Crystals of space group R3 that contain oxygen, calculated formation energy, band gap and density

This table covers 10 crystals of space group R3 that contain oxygen. Listed are formation energy, band gap and density, calculated at the PBE level with VASP. Mean atomic mass is taken from the formula and is not an output of the calculations. PBE typically overestimates volumes slightly, so the resulting densities are slightly low.

```
crystal     formation energy (eV/atom)  band gap (eV)  mean atomic mass (u)  density (g/cm³)
LuSc3O6                         −3.556            4.3                  40.6            5.460
LaSc2AlO6                       −3.281            4.2                  35.2            4.758
La3ScO6                         −3.416            4.0                  55.8            5.795
MgHfZnSiO6                      −2.618            3.9                  39.2            6.332
Nb2PbO6                         −2.426            2.7                  54.3            6.327
AlBiO3                          −1.915            2.4                  56.8            7.489
Li2BiAsO6                       −1.378            1.6                  39.4            5.669
Ti2RuBiO6                       −1.899            0.0                  50.2            7.091
ZnCuPb2O6                       −0.851            0.0                  63.9            8.361
ZnCuSn2O6                       −1.294            0.0                  46.2            6.476
```

ZnCuPb2O6 has the highest density, 8.361 g/cm³, and LaSc2AlO6 the lowest, 4.758 g/cm³. Band gap generally runs against density: crystals whose density is higher mostly have a smaller band gap.

MgHfZnSiO6 and Li2BiAsO6 do not fit this pattern. Density is higher for MgHfZnSiO6 (6.332 g/cm³ against 5.669 g/cm³), while its band gap is larger (3.9 eV against 1.6 eV). Mean density is 5.338 g/cm³ for the 3 crystals that contain scandium and 6.821 g/cm³ for the rest.